The table below lists band gaps for 6 crystals that contain lead, calculated with LDA+U in Quantum ESPRESSO. The structures used here come from earlier relaxations with PBE. Unlike the other columns, the mean atomic mass is taken from the formula rather than calculated.

```
crystal	structure	band gap (eV)	mean atomic mass (u)
SrTiSnPbO6	R3m	2.696	55.74
BaTiSnPbO6	Imm2	2.391	60.71
Ti2SnPb3O9	Pm	1.955	65.34
TiSnPb2O6	R3m	2.442	67.70
TiSnPb2O6	I4mm	2.096	67.70
Cd4Pb2TeS5	P3m1	0.693	96.00
```

The band gap is largest for SrTiSnPbO6, with 2.696 eV, and smallest for Cd4Pb2TeS5, with 0.693 eV. Broadly, a larger band gap comes with a lower mean atomic mass in this table, although the pattern is not strict. TiSnPb2O6 (R3m) and Ti2SnPb3O9 go against this tendency. TiSnPb2O6 (R3m) has the larger band gap (2.442 eV against 1.955 eV), yet its mean atomic mass is higher (67.70 u against 65.34 u). Some of these crystals exist only on paper, and calculations of this kind cannot show whether all of them can be made.